Unnamed-code calculations at the PBE level supplied the effective electron mass, mean nearest-neighbour distance, formation energy and density of the 10 crystals that contain gallium collected here.

```
crystal,electron mass (mₑ),mean nearest-neighbour distance (Å),formation energy (eV/atom),density (g/cm³)
Be2Al3GaO8 (Pm),0.438,1.7223,-2.67,3.245
LuGaO3 (R3c),0.354,2.0077,-2.60,8.327
Al3Ga2CuO8 (P1),0.624,1.8633,-2.18,4.739
Sr2GaSbO6 (P4/mmm),0.172,2.1174,-2.13,5.978
Zn4GaInO7 (P6_3/mmc),0.168,1.9970,-1.52,5.814
Sc4GaN5 (R-3m),0.319,2.2262,-1.50,4.769
ScAl2Ga2InN6 (Cm),0.216,1.9559,-0.80,4.859
Al3GaIn2N6 (P1),0.208,1.9558,-0.71,5.191
GaInCdSe4 (I-4),0.125,2.5164,-0.61,5.124
Ga4Te5S (P1),0.166,2.5353,-0.35,4.976
```

Crystals with a larger effective electron mass tend to have a smaller mean nearest-neighbour distance. One pair that goes against it is LuGaO3 and Al3GaIn2N6. Although LuGaO3 has the larger effective electron mass, 0.354 mₑ compared with 0.208 mₑ, its mean nearest-neighbour distance of 2.0077 Å is larger than the 1.9558 Å of Al3GaIn2N6. The same holds for Sc4GaN5 compared with Zn4GaInO7. Although Sc4GaN5 has a larger effective electron mass (0.319 mₑ versus 0.168 mₑ), its mean nearest-neighbour distance of 2.2262 Å is larger than the value of 1.9970 Å for Zn4GaInO7.